Table of calculated density, lattice parameter b and lattice parameter a for crystals of space group Ibam

The table below lists the density, lattice parameter b and lattice parameter a of 12 crystals of space group Ibam, calculated with PET-MAD-S 1.6 in UPET. Mean atomic masses are included for reference. They follow from the formula and are not outputs of the calculations.

<table>
<tr><th>crystal</th><th>density (g/cm³)</th><th>b (Å)</th><th>mean atomic mass (u)</th><th>a (Å)</th></tr>
<tr><td>Cs2SnAs2</td><td>4.36</td><td>14.918</td><td>106.9</td><td>7.80</td></tr>
<tr><td>Ba2ZnBi2</td><td>6.60</td><td>14.527</td><td>151.6</td><td>7.33</td></tr>
<tr><td>Ba2ZnSb2</td><td>5.41</td><td>14.213</td><td>116.7</td><td>7.20</td></tr>
<tr><td>Ba2I2O</td><td>4.98</td><td>14.109</td><td>108.9</td><td>7.58</td></tr>
<tr><td>Rb2SnAs2</td><td>3.94</td><td>14.100</td><td>87.9</td><td>7.53</td></tr>
<tr><td>Sr2ZnBi2</td><td>6.49</td><td>13.843</td><td>131.7</td><td>7.01</td></tr>
<tr><td>Ba2SI2</td><td>4.19</td><td>13.515</td><td>112.1</td><td>8.70</td></tr>
<tr><td>K2SnAs2</td><td>3.38</td><td>13.511</td><td>69.3</td><td>7.27</td></tr>
<tr><td>Ca2ZnBi2</td><td>6.27</td><td>13.271</td><td>112.7</td><td>6.75</td></tr>
<tr><td>Cs2CdAu4S4</td><td>6.97</td><td>11.332</td><td>117.7</td><td>7.09</td></tr>
<tr><td>Na2SnAs2</td><td>3.73</td><td>11.254</td><td>62.9</td><td>7.23</td></tr>
<tr><td>Na2CdAu4S4</td><td>7.18</td><td>9.977</td><td>97.7</td><td>6.86</td></tr>
</table>

The highest density in the table belongs to Na2CdAu4S4 (7.18 g/cm³), the lowest to K2SnAs2 (3.38 g/cm³). As a rule, the crystals whose mean atomic mass is higher are also those whose density is higher. The tendency is not without exceptions.

The tendency does not hold for Ba2ZnSb2 and Na2CdAu4S4: with 116.7 u the mean atomic mass of Ba2ZnSb2 is higher than the 97.7 u of Na2CdAu4S4, while the density of Ba2ZnSb2, 5.41 g/cm³, is lower than that of Na2CdAu4S4, 7.18 g/cm³. In the case of Ba2ZnSb2 and Na2CdAu4S4, the heavier atoms of Ba2ZnSb2 are more than offset by its volume per atom of 35.8 Å³, compared with 22.6 Å³. As a result, Ba2ZnSb2 is the less dense of the two. With a mean atomic mass of 112.1 u, Ba2SI2 is close to Ca2ZnBi2 (112.7 u). Their densities, however, are clearly different: 4.19 g/cm³ for Ba2SI2 and 6.27 g/cm³ for Ca2ZnBi2. The sequence Ca2ZnBi2 6.27 g/cm³, Sr2ZnBi2 6.49 g/cm³, Ba2ZnBi2 6.60 g/cm³ replaces one element by the next heavier member of its group, and the density increases at every step.